Here are 10 crystals of four elements, each with its density and maximum zone-centre phonon frequency without LO shift. None of these numbers is measured. They come from SevenNet-0 calculations that I ran in SevenNet.

| crystal | structure | density (g/cm³) | max. phonon at Γ, no LO shift (cm⁻¹) |
|---|---|---|---|
| Al2In3BN6 | Cm | 5.5 | 864 |
| AlCoAgRu | F-43m | 8.5 | 232 |
| Cd3Pb3Te5S | Pmmm | 7.3 | 116 |
| Sc2Zn2CdO6 | R3m | 4.9 | 609 |
| Ba2WPbO6 | I4/m | 7.5 | 757 |
| Na2YSe2F | Cmmm | 3.6 | 290 |
| Mn6SiSnC2 | P4/mmm | 7.5 | 624 |
| Nb2CrWN4 | P-3m1 | 9.5 | 444 |
| Al3Ga3In2N8 | Cm | 5.3 | 713 |
| ZnGa4CdO8 | C2/m | 6.1 | 657 |

Here the density and the maximum zone-centre phonon frequency without LO shift appear to go their own ways. The densities range from 3.6 g/cm³ for Na2YSe2F up to 9.5 g/cm³ for Nb2CrWN4.